Here is what I got for 18 crystals that contain copper. The table lists their formation energy and elastic constant C13, all calculated with MACE-MPA-0 in MACE 0.3.16.

| crystal | formation energy (eV/atom) | C13 (GPa) |
|---|---|---|
| Mn2Cu2SbAs (P4mm) | 0.0392 | 45.0 |
| Al3CuP2Te2 (P-4m2) | -0.4537 | 54.2 |
| Ta2CuW (P4/mmm) | 0.0214 | 161.3 |
| CuAg2Sn3 (P6_3/mmc) | 0.0214 | 37.6 |
| NiCuAgSn (R3m) | 0.0408 | 72.4 |
| Co3Ni4Cu3 (P4mm) | 0.0222 | 139.0 |
| MnCd2Cu (P4/mmm) | 0.1548 | 76.1 |
| AlNiCu (P3m1) | -0.1551 | 86.6 |
| Sc2CuAgO4 (P-6m2) | -2.4615 | 80.1 |
| In2Cu2Ag2Au3 (P3m1) | -0.0509 | 72.5 |
| Ga2Cu3Ag3 (P-6m2) | 0.0149 | 79.9 |
| TaCu2 (P6/mmm) | 0.0374 | 130.5 |
| Ti3Ta2CuRu4 (P4mm) | -0.4669 | 151.4 |
| Cu5Ir (R-3m) | 0.3775 | 20.3 |
| AlCoCu (I4mm) | -0.2112 | 131.5 |
| AlInCu2O4 (P3m1) | -1.4069 | 86.0 |
| La2CuAgSi2 (P-6m2) | -0.5591 | 37.6 |
| Cu4PbP10 (R3m) | -0.0992 | 59.6 |

I can't see any clear relation between the formation energy and the elastic constant C13 in this table. The formation energy ranges from -2.4615 eV/atom for Sc2CuAgO4 up to 0.3775 eV/atom for Cu5Ir.